Scope: 9 point defects in crystals that contain boron. Quantities: outward shift of the neighbours and gap between filled and empty levels. Method: rev-vdW-DF2, run in VASP.

```
crystal   crystal structure                                                                             defect  mean outward shift of neighbours (Å)  gap between filled and empty levels (eV)
BPS4                   I222               P vacancy, +2.4% biaxial strain in the (001) plane, cell of 35 atoms                                −0.390                                      0.24
BN                    P-6m2  N vacancy (site 2 of 2), −3% biaxial strain in the (0001) plane, cell of 35 atoms                                −0.151                                      0.06
BP                    P-6m2                                          B vacancy (site 2 of 2), cell of 35 atoms                                −0.092                                      0.00
ScB7N8                   Cm                                          N vacancy (site 4 of 8), cell of 47 atoms                                 0.030                                      0.53
Al2GaBN4                 Pm                                                       Ga vacancy, cell of 31 atoms                                 0.097                                      0.00
GaBS2                 P-6m2                                                       Ga vacancy, cell of 31 atoms                                 0.135                                      0.00
AlB3N4                   Pm                                          N vacancy (site 3 of 4), cell of 31 atoms                                 0.136                                      0.20
AlB2N3                   Cm                                                 Al-on-B antisite, cell of 36 atoms                                 0.196                                      3.12
AlBN2                    Cm                                                        B vacancy, cell of 31 atoms                                 0.234                                      0.00
```

No clear relation between the gap between filled and empty levels and the outward shift of the neighbours is apparent in these data.